Computed surface energy, density of states near the Fermi level and band gap of films that contain boron

For 8 films that contain boron, the surface energy, density of states near the Fermi level and band gap were calculated with PBEsol, using Quantum ESPRESSO 7.5, and are given in the following table.

<table>
<tr><th>crystal</th><th>crystal structure</th><th>film</th><th>surface energy (J/m²)</th><th>DOS within 0.2 eV of the Fermi level (states/eV per atom)</th><th>band gap (eV)</th></tr>
<tr><td>GaBSbN(11-20)</td><td>P3m1</td><td>8.6 Å</td><td>0.2</td><td>0.09</td><td>0.00</td></tr>
<tr><td>RhB(10-10)</td><td>NiAs type</td><td>11.6 Å</td><td>2.8</td><td>0.20</td><td>0.00</td></tr>
<tr><td>ScBS3(100)</td><td>I-4m2</td><td>5.1 Å</td><td>1.0</td><td>0.20</td><td>0.00</td></tr>
<tr><td>OsB2(100)</td><td>Pmmn</td><td>7.2 Å</td><td>2.9</td><td>0.32</td><td>0.00</td></tr>
<tr><td>LaRh2B2C(100)</td><td>I4/mmm</td><td>5.8 Å</td><td>2.1</td><td>0.40</td><td>0.00</td></tr>
<tr><td>LaB6(110)</td><td>Pm-3m</td><td>5.8 Å</td><td>3.1</td><td>0.46</td><td>0.00</td></tr>
<tr><td>WMoB2(100)</td><td>I-4m2</td><td>6.2 Å</td><td>4.0</td><td>0.61</td><td>0.00</td></tr>
<tr><td>TaNbB2(010)</td><td>Amm2</td><td>4.9 Å</td><td>4.3</td><td>0.73</td><td>0.00</td></tr>
</table>

The surface energy and the density of states near the Fermi level tend to rise together across the table. An exception is RhB(10-10) compared with LaRh2B2C(100). Although RhB(10-10) has the higher surface energy, 2.8 J/m² against 2.1 J/m², its density of states near the Fermi level of 0.20 states/eV per atom is lower than the 0.40 states/eV per atom of LaRh2B2C(100). The surface energy ranges from 0.2 J/m² for GaBSbN(11-20) to 4.3 J/m² for TaNbB2(010).